Results for films that contain silicon: work function and density of states near the Fermi level

The following 9 films that contain silicon were calculated with RPBE in SIESTA 5.4.2. The table gives their work function and density of states near the Fermi level. Before the present calculations, each structure was relaxed with PBEsol.

```
crystal        crystal structure    film  work function (eV)  DOS within 0.2 eV of the Fermi level (states/eV per atom)
Si2GeC(010)                   Cm   5.1 Å                 4.8                                                      0.391
PdPtSi2(010)              Pmc2_1  12.0 Å                 4.4                                                      0.472
CoAuSiGe(100)             Pmn2_1   3.6 Å                 4.3                                                      0.725
W2MoSi6(100)                C2/m  11.7 Å                 4.3                                                      0.429
WMoSi3Ge(010)               Amm2   4.6 Å                 4.2                                                      0.619
TiSi(001)                   Pnma   5.0 Å                 4.0                                                      1.207
VSi2(0001)                P6_222  10.6 Å                 3.8                                                      0.556
HfTiSi2(010)              Pmc2_1   5.1 Å                 3.8                                                      1.077
Zr2Si(101)                I4/mcm  10.3 Å                 2.8                                                      0.749
```

The work function ranges from 2.8 eV for Zr2Si(101) to 4.8 eV for Si2GeC(010). As a rule, the density of states near the Fermi level falls as the work function rises, although individual crystals deviate.

The tendency does not hold for CoAuSiGe(100) and VSi2(0001). Although CoAuSiGe(100) has a larger work function (4.3 eV against 3.8 eV), its density of states near the Fermi level is higher (0.725 states/eV per atom against 0.556 states/eV per atom). A further case concerns TiSi(001) and Zr2Si(101). Here TiSi(001) has the larger work function, 4.0 eV against 2.8 eV for Zr2Si(101), and its density of states near the Fermi level (1.207 states/eV per atom) is still higher than that of Zr2Si(101) (0.749 states/eV per atom).